This table gives calculated values of the outward shift of the neighbours and defect formation energy for 7 point defects in crystals that contain iodine. All calculations were carried out with SevenNet-0+D3(BJ) in SevenNet.

| crystal | crystal structure | defect | mean outward shift of neighbours (Å) | defect formation energy (eV) |
|---|---|---|---|---|
| Sb4Se3SI4 | Pm | Se vacancy (site 2 of 3), cell of 23 atoms | -0.340 | 1.225 |
| SbI3 | P-31m | I vacancy, cell of 23 atoms | 0.211 | 1.424 |
| Sb2SeSI2 | Pmn2_1 | I vacancy (site 1 of 2), cell of 23 atoms | 0.045 | 1.508 |
| Cs3I2Br | Cmmm | I vacancy, cell of 23 atoms | 0.015 | 2.023 |
| SbSI | Pnma | Sb-on-I antisite, cell of 24 atoms | -0.121 | 2.045 |
| PbI2 | P6_3mc | Pb vacancy (site 1 of 2), cell of 35 atoms | -0.102 | 2.449 |
| Na6ICl5 | Cmmm | Na vacancy (site 1 of 4), cell of 23 atoms | -0.024 | 3.119 |

At the top of the range for outward shift of the neighbours is the I vacancy in SbI3, with 0.211 Å. At the bottom is the Se vacancy in Sb4Se3SI4, with -0.340 Å. The outward shift of the neighbours and the defect formation energy do not appear to be related in any clear way for these crystals. The 3 crystals that contain sulfur have a mean outward shift of the neighbours of -0.139 Å, compared with 0.025 Å for the others. All defects are neutral, and their energies refer to atoms exchanged with the pure elements.